**Density and density of states near the Fermi level for a set of crystals of space group I4/mmm**

The following 17 crystals of space group I4/mmm were calculated with rev-vdW-DF2 in VASP, and the table gives their density and density of states near the Fermi level.

```
crystal     density (g/cm³)  DOS within 0.2 eV of the Fermi level (states/eV per atom)
LaNi2As2              7.822                                                       0.46
TaNiGe2              10.744                                                       0.86
TiGe3                 6.377                                                       0.62
Ge2Sn                 6.697                                                       0.54
Br                    4.683                                                       0.45
PdSn2                 8.662                                                       0.51
LaNi2Sn2              7.893                                                       0.81
Zr3CN2                7.047                                                       0.28
LiCu2P2               4.540                                                       0.20
HfSi2                 8.086                                                       0.69
AgF                   6.769                                                       0.31
CrPb2N2               8.446                                                       0.36
CaCu2Si2              4.599                                                       0.31
Mg2CuCl2O2            3.403                                                       0.13
Mn2TlS2               7.093                                                       0.80
TaAl2Ni               8.306                                                       0.86
Ti3CN2                5.265                                                       0.36
```

In this table the density is highest for TaNiGe2 and lowest for Mg2CuCl2O2, with values of 10.744 g/cm³ and 3.403 g/cm³. The density of states near the Fermi level and the density broadly rise together: a higher density of states near the Fermi level usually comes with a higher density. TiGe3 and CrPb2N2 do not follow this tendency. TiGe3 has the higher density of states near the Fermi level (0.62 states/eV per atom against 0.36 states/eV per atom), but its density (6.377 g/cm³) is lower than that of CrPb2N2 (8.446 g/cm³). Another case: with density of states near the Fermi level values of 0.45 states/eV per atom for Br and 0.28 states/eV per atom for Zr3CN2, Br has the higher density of states near the Fermi level, while its density of 4.683 g/cm³ is lower than the value of 7.047 g/cm³ found for Zr3CN2.